## Computed values of maximum gap near the Fermi level and outward shift of the neighbours for point defects in crystals that contain silver

The table below lists the maximum gap near the Fermi level and outward shift of the neighbours of 18 point defects in crystals that contain silver, all of which were calculated with PBE in VASP 6.6.1.

| crystal | crystal structure | defect | max. gap near the Fermi level (eV) | mean outward shift of neighbours (Å) |
|---|---|---|---|---|
| K2AgBi | Cmcm | Ag vacancy, cell of 31 atoms | 0.29 | 0.023 |
| In2CuAgS4 | I-4 | Ag vacancy, cell of 31 atoms | 0.33 | -0.122 |
| GaAgO2 | P6_3/mmc | Ga vacancy, cell of 31 atoms | 0.44 | 0.144 |
| CuAgO | Cmme | Ag vacancy, cell of 23 atoms | 0.45 | -0.099 |
| GaInAg2S4 | I-4 | Ag-on-Ga antisite, cell of 32 atoms | 0.53 | 0.157 |
| Ag2BrCl | R-3m | Cl vacancy, −1.5% biaxial strain in the (0001) plane, cell of 27 atoms | 0.59 | 0.309 |
| Na5AgTeO2 | P4/mmm | Te vacancy, cell of 35 atoms | 0.87 | 0.035 |
| LiAg3O2 | Ibam | Li vacancy, cell of 23 atoms | 0.89 | 0.238 |
| Cs2InAgCl6 | Fm-3m | Ag-on-Cs antisite, cell of 30 atoms | 0.89 | 0.008 |
| AlAgO2 | R-3m | O vacancy, cell of 27 atoms | 0.90 | -0.064 |
| Al5AgS8 | F-43m | Ag-on-S antisite (next to 1 Ag and 3 Al), cell of 28 atoms | 0.92 | 0.222 |
| AgCl | rock salt | Ag vacancy, cell of 31 atoms | 1.12 | 0.118 |
| AgGaS2 | I-42d | Ag vacancy, cell of 31 atoms | 1.16 | -0.124 |
| Li2Al3AgO6 | C2/m | O vacancy (site 3 of 3), cell of 35 atoms | 1.46 | -0.003 |
| AlAgS2 | I-42d | Ag-on-Al antisite, cell of 32 atoms | 1.69 | 0.185 |
| LaAgO2 | R-3m | Ag-on-La antisite, cell of 28 atoms | 1.75 | -0.026 |
| AgNO3 | R3c | Ag vacancy, cell of 39 atoms | 1.84 | 0.118 |
| LiTa2AgO6 | R3 | Ag vacancy, cell of 39 atoms | 2.53 | -0.012 |

At 2.53 eV, the maximum gap near the Fermi level of the Ag vacancy in LiTa2AgO6 is the largest in the table, whereas the Ag vacancy in K2AgBi has the smallest maximum gap near the Fermi level, with 0.29 eV. The outward shift of the neighbours does not follow the maximum gap near the Fermi level in any obvious pattern across this set of crystals.